Crystals of three elements: computed minimum direct gaps

For 13 crystals of three elements, the minimum direct gaps given here come from B3LYP calculations run in the unnamed code. Before these calculations, all structures had been relaxed with PBE. Values of mean atomic mass come from the chemical formula rather than from the calculations.

```
crystal          minimum direct gap (eV)  mean atomic mass (u)
Ge2Bi2Te5 (Cm)                      0.74                 133.5
GaCuSe2 (I-42d)                     1.36                  72.8
HfCdO3 (Cm)                         4.07                  67.8
Zr3HfS8 (P-4m2)                     2.08                  59.1
CdSnO3 (Cm)                         0.46                  55.8
SnSO (P2_13)                        1.17                  55.6
Ga5AsP4 (R3m)                       2.21                  54.7
Cu2GeS3 (Cc)                        1.23                  49.3
Zr3HfO8 (Immm)                      5.55                  48.3
V2Cd2O7 (C2/m)                      4.43                  39.9
HfSi6C7 (R3m)                       2.46                  30.8
NiCO3 (R-3c)                        5.33                  23.7
MnCO3 (R-3c)                        5.49                  23.0
```

The minimum direct gap tends to run against the mean atomic mass: a higher mean atomic mass usually comes with a smaller minimum direct gap. HfCdO3 and Cu2GeS3 go against this tendency: HfCdO3 has the higher mean atomic mass (67.8 u against 49.3 u), yet its minimum direct gap is larger (4.07 eV against 1.23 eV). For the 7 crystals that contain oxygen, the mean minimum direct gap comes to 3.79 eV, while the other crystals give 1.68 eV. The minimum direct gap of Zr3HfO8, 5.55 eV, is the largest minimum direct gap listed, while that of CdSnO3, 0.46 eV, is the smallest minimum direct gap.